## Table of lattice parameter a and density for crystals of space group Imm2 that contain tin

Below are the lattice parameter a and density of 10 crystals of space group Imm2 that contain tin. These were computed, not measured. We used LDA as run in VASP 6.6.1. The mean atomic mass was not a result of the calculations. It followed from the formula.

| crystal | a (Å) | density (g/cm³) | mean atomic mass (u) |
|---|---|---|---|
| CuAuSn2 | 4.2300 | 10.38 | 124 |
| AgAuSn2 | 4.2805 | 10.29 | 136 |
| GeSn4C | 3.9976 | 6.17 | 93 |
| Si2GeSn2 | 4.1198 | 4.75 | 73 |
| Mg2Sn3SeS4 | 3.8673 | 4.71 | 61 |
| Si2Ge2SnC | 3.7665 | 4.94 | 55 |
| CoAuSn2 | 4.0277 | 10.96 | 123 |
| GeSn2Pb2 | 4.5600 | 7.05 | 145 |
| Ge9Sn | 4.0586 | 5.42 | 77 |
| Si5Sn | 3.9417 | 3.30 | 43 |

A higher mean atomic mass generally went with a larger lattice parameter a. This was a tendency, not a strict rule. Compare GeSn4C with Si2GeSn2. The mean atomic mass of GeSn4C was 93 u, that of Si2GeSn2 was 73 u. The lattice parameter a came to 3.9976 Å and 4.1198 Å. So the lattice parameter a of GeSn4C was smaller, against the tendency. Among the crystals that contain silicon, 3 in all, the lattice parameter a averaged 3.9427 Å. The remaining crystals averaged 4.1460 Å.